Formation energy and density of crystals that contain silicon

For 16 crystals that contain silicon, the table gives the formation energy and density. These are calculated values, obtained with RPBE in VASP 6.6.1. The mean atomic mass column is read off the formula of each crystal and was not calculated. Keep in mind that RPBE usually overestimates volumes slightly. The densities are therefore slightly too low.

| crystal | mean atomic mass (u) | formation energy (eV/atom) | density (g/cm³) |
|---|---|---|---|
| FeSi (CsCl type) | 42.0 | -0.4264 | 6.5 |
| MoSiC2 (R3m) | 37.0 | 0.2375 | 5.2 |
| PtIrSi2 (P4/mmm) | 110.9 | -0.2151 | 13.0 |
| CoSi2 (fluorite) | 38.4 | -0.4219 | 4.9 |
| Co2RuSi6 (I4/mmm) | 43.0 | -0.3596 | 5.2 |
| Ni2Pt2MoSi4 (P3m1) | 79.5 | -0.1431 | 8.5 |
| ZrSiO4 (P-3m1) | 30.6 | -2.7790 | 2.2 |
| GaAuSi (half-Heusler) | 98.3 | 0.0679 | 8.4 |
| FeSi (rock salt) | 42.0 | 0.2856 | 5.2 |
| FeSi (P2_13) | 42.0 | -0.4516 | 6.2 |
| Si3Sn2Pb3 (P3m1) | 117.9 | 0.3902 | 5.9 |
| Ni2Pt2IrSi4 (P3m1) | 90.2 | -0.3201 | 9.7 |
| CoRe2Si (F-43m) | 114.9 | 0.0687 | 14.0 |
| SrSi2 (P6/mmm) | 47.9 | -0.2709 | 3.3 |
| SiC (NiAs type) | 20.0 | 0.5211 | 3.9 |
| HfSiO4 (P-3m1) | 45.1 | -2.8288 | 3.3 |

If we sort the crystals by density, their formation energy follows no clear pattern. Of all the crystals in the table, SiC has the highest formation energy, 0.5211 eV/atom, and HfSiO4 the lowest, -2.8288 eV/atom.